For 13 point defects in crystals that contain nitrogen, the table gives the defect formation energy and density of states near the Fermi level as we calculate them with PBE, using VASP 6.6.1.

<table>
<tr><th>crystal</th><th>crystal structure</th><th>defect</th><th>defect formation energy (eV)</th><th>DOS within 0.4 eV of the Fermi level (states/eV per atom)</th></tr>
<tr><td>Mn2HN</td><td>R-3m</td><td>H vacancy, cell of 27 atoms</td><td>0.139</td><td>0.58</td></tr>
<tr><td>Zr3CN2</td><td>I4/mmm</td><td>Zr vacancy (next to 4 C and 2 N), cell of 29 atoms</td><td>5.764</td><td>0.27</td></tr>
<tr><td>HfTi3N4</td><td>R-3m</td><td>Ti vacancy (site 2 of 2), cell of 31 atoms</td><td>2.954</td><td>0.35</td></tr>
<tr><td>ZrTiN2</td><td>R-3m</td><td>Ti vacancy, cell of 31 atoms</td><td>3.474</td><td>0.34</td></tr>
<tr><td>Ti2N</td><td>P4_2/mnm</td><td>O interstitial, cell of 25 atoms</td><td>-3.985</td><td>0.53</td></tr>
<tr><td>Ga4PN3</td><td>P3m1</td><td>Ga-on-P antisite, cell of 32 atoms</td><td>1.007</td><td>0.05</td></tr>
<tr><td>CrMoCN</td><td>Pmm2</td><td>Cr vacancy, cell of 31 atoms</td><td>2.800</td><td>0.36</td></tr>
<tr><td>WMoN2</td><td>Imm2</td><td>W-on-Mo antisite, cell of 32 atoms</td><td>0.511</td><td>0.55</td></tr>
<tr><td>Ga4P3N</td><td>P-43m</td><td>Ga-on-P antisite, cell of 32 atoms</td><td>1.946</td><td>0.10</td></tr>
<tr><td>ZrTi7N4</td><td>Amm2</td><td>Ti vacancy (site 2 of 4), cell of 23 atoms</td><td>3.521</td><td>0.65</td></tr>
<tr><td>Zr2Hf2C3N</td><td>R3m</td><td>C-on-N antisite, cell of 32 atoms</td><td>1.748</td><td>0.16</td></tr>
<tr><td>NbCrN</td><td>P4/nmm</td><td>H interstitial, cell of 25 atoms</td><td>0.375</td><td>0.41</td></tr>
<tr><td>ZrHfTiN3</td><td>P3m1</td><td>N vacancy (next to 3 Ti and 3 Zr), cell of 23 atoms</td><td>2.813</td><td>0.38</td></tr>
</table>

The defect formation energy does not follow the density of states near the Fermi level in any clear way in this set. The density of states near the Fermi level is highest for the Ti vacancy in ZrTi7N4, at 0.65 states/eV per atom, and lowest for the Ga-on-P antisite in Ga4PN3, at 0.05 states/eV per atom.

All defects here are neutral. Their energies assume that atoms are exchanged with the pure elements.